This section reports the maximum atomic spin moment and gap between filled and empty levels of 9 iodine-doped crystals. The values were calculated with VASP, using PBEsol.

| crystal | crystal structure | defect | max. spin moment of an atom (μB) | gap between filled and empty levels (eV) |
|---|---|---|---|---|
| FeSe2 | Pnnm | I-doped, cell of 24 atoms | 0.16 | 0.0 |
| PbPSe3 | P2_1/c | I-doped, cell of 40 atoms | 0.19 | 0.1 |
| LiGaSe2 | Pna2_1 | I-doped, cell of 32 atoms | 0.21 | 0.0 |
| Na3AsSe3 | P2_13 | I-doped, cell of 28 atoms | 0.28 | 0.3 |
| Se3S | P3_121 | I-doped, cell of 36 atoms | 0.30 | 0.1 |
| CdSe2 | Pa-3 | I-doped, cell of 24 atoms | 0.35 | 0.2 |
| MgSe2 | Pa-3 | I-doped, cell of 24 atoms | 0.35 | 0.3 |
| VTl3S4 | I-43m | I-doped, cell of 32 atoms | 0.78 | 0.0 |
| VTl3Se4 | I-43m | I-doped, cell of 32 atoms | 0.87 | 0.0 |

Of the crystals listed, I-doped VTl3Se4 has the largest maximum atomic spin moment, 0.87 μB, and I-doped FeSe2 has the smallest maximum atomic spin moment, 0.16 μB. No tendency linking the gap between filled and empty levels to the maximum atomic spin moment could be identified from these data.